This entry covers 14 crystals of space group P-3m1. Their elastic constant C11, elastic constant C13, elastic constant C12 and refractive index come from PBE calculations run in VASP.

| crystal | C11 (GPa) | C13 (GPa) | C12 (GPa) | long-wavelength refractive index |
|---|---|---|---|---|
| YScAl2O6 | 275 | 142.48 | 122 | 2.0 |
| ScAl2GaO6 | 322 | 121.89 | 158 | 2.0 |
| YGa2N3 | 322 | 81.80 | 123 | 3.1 |
| YAl2N3 | 373 | 79.99 | 132 | 2.8 |
| Li2HfN2 | 370 | 55.43 | 66 | 2.7 |
| SrMg2N2 | 186 | 48.60 | 47 | 2.5 |
| Rb2SnF6 | 41 | 13.43 | 16 | 1.4 |
| CsTlCl2 | 20 | 10.62 | 12 | 1.7 |
| CsLiI2 | 18 | 7.84 | 7 | 1.8 |
| NaAu3O2 | 26 | 7.71 | 20 | 2.4 |
| CsNaI2 | 16 | 7.19 | 8 | 1.7 |
| CsKI2 | 13 | 6.19 | 7 | 1.7 |
| CsAg3O2 | 27 | 5.31 | 14 | 2.0 |
| CsAu3O2 | 20 | 4.79 | 11 | 2.0 |

Of all the crystals listed, YGa2N3 comes out with the highest refractive index (3.1), while Rb2SnF6 has the lowest (1.4). In general, where the elastic constant C11 is higher, the refractive index is higher too, with some exceptions.

Rb2SnF6 and CsLiI2 go against this: Rb2SnF6 has an elastic constant C11 of 41 GPa and CsLiI2 one of 18 GPa, but the refractive index is 1.4 for Rb2SnF6 and 1.8 for CsLiI2, so that of Rb2SnF6 is lower. The 4 crystals that contain nitrogen have a mean refractive index of 2.8, the others one of 1.9.